**Volume per atom and band gap in a set of crystals of space group P4/mmm that contain chlorine**

Listed below are 11 crystals of space group P4/mmm that contain chlorine together with their volume per atom and band gap, each obtained from an r2SCAN calculation in VASP.

| crystal | volume per atom (Å³) | band gap (eV) |
|---|---|---|
| NaLiCl2 | 19.554 | 6.5 |
| BaSrCl4 | 30.736 | 5.7 |
| KNaCl2 | 27.106 | 5.5 |
| Cs2ClF | 36.586 | 5.3 |
| Rb2ICl | 36.861 | 4.0 |
| CsPbBr2Cl | 40.133 | 2.1 |
| YBi2ClO4 | 16.746 | 1.8 |
| K2PdCl4 | 29.115 | 1.7 |
| CsCdBr2Cl | 32.417 | 1.6 |
| Cu2ClF | 13.850 | 0.2 |
| Rb2GaTlCl6 | 30.505 | 0.0 |

Of the crystals listed, CsPbBr2Cl has the largest volume per atom, at 40.133 Å³, and Cu2ClF the smallest volume per atom, at 13.850 Å³. There is no evident trend linking the band gap to the volume per atom across these entries. BaSrCl4 and Rb2GaTlCl6 are practically level in volume per atom, with 30.736 Å³ and 30.505 Å³, yet their band gap differs clearly, being 5.7 eV for the former and 0.0 eV for the latter. Averaged over the 3 crystals that contain caesium, the volume per atom is 36.379 Å³. For the remaining crystals the average is 25.559 Å³.